Here 7 crystals of space group R3m that contain carbon are listed with lattice parameter a and density. These values were calculated in VASP 6.6.1 with rev-vdW-DF2. The mean atomic mass is not a calculated result. It follows from the formula.

```
crystal,a (Å),density (g/cm³),mean atomic mass (u)
ZnTe2C,3.729,6.259,83.1
CdTe2C,3.677,6.543,94.9
HgTe2C,3.644,8.073,117.0
Sn3C2,3.509,6.392,76.0
Si4Ge3PbC2,3.307,5.311,56.1
TaSi4SnC4,3.089,5.973,46.0
Si7Ge3C4,3.049,3.816,33.0
```

At 3.729 Å, ZnTe2C has the largest lattice parameter a in the table. At the other end stands Si7Ge3C4, with 3.049 Å. In most pairs of crystals, the one with the higher mean atomic mass also has the larger lattice parameter a. The tendency fails for HgTe2C and ZnTe2C. The mean atomic mass is 117.0 u for HgTe2C and 83.1 u for ZnTe2C. The lattice parameter a is 3.644 Å for HgTe2C and 3.729 Å for ZnTe2C, so that of HgTe2C is smaller. In the table, 3 crystals contain silicon. Their mean lattice parameter a is 3.148 Å, against 3.640 Å for the rest.